### Crystals of space group R3c and their calculated density, band gap and volume per atom

For 7 crystals of space group R3c, I computed the density, band gap and volume per atom with Quantum ESPRESSO 7.5 at the PBE level, and the results are collected in the following table. The mean atomic mass follows directly from the formula and does not depend on the calculations. Band gaps calculated with PBE are usually smaller than measured ones. PBE usually gives volumes slightly larger than measured, and therefore densities slightly too low.

```
crystal   density (g/cm³)  band gap (eV)  mean atomic mass (u)  volume per atom (Å³)
TiFeO3              4.806            0.0                  30.3                 10.48
AlInO3              5.993            2.3                  38.0                 10.52
TiIrO3              8.733            0.0                  57.6                 10.95
TaAgO3              8.982            2.0                  67.4                 12.45
GaBiO3              8.602            2.9                  65.3                 12.61
LiNbS3              3.315            0.8                  39.2                 19.64
Ag3SbSe3            6.236            0.6                  97.5                 25.95
```

The volume per atom is largest for Ag3SbSe3 and smallest for TiFeO3, with values of 25.95 Å³ and 10.48 Å³. Crystals with a larger volume per atom mostly have a higher mean atomic mass as well. LiNbS3 does not fit this tendency: its volume per atom is larger than that of TaAgO3 (19.64 Å³ against 12.45 Å³), yet its mean atomic mass is lower (39.2 u against 67.4 u).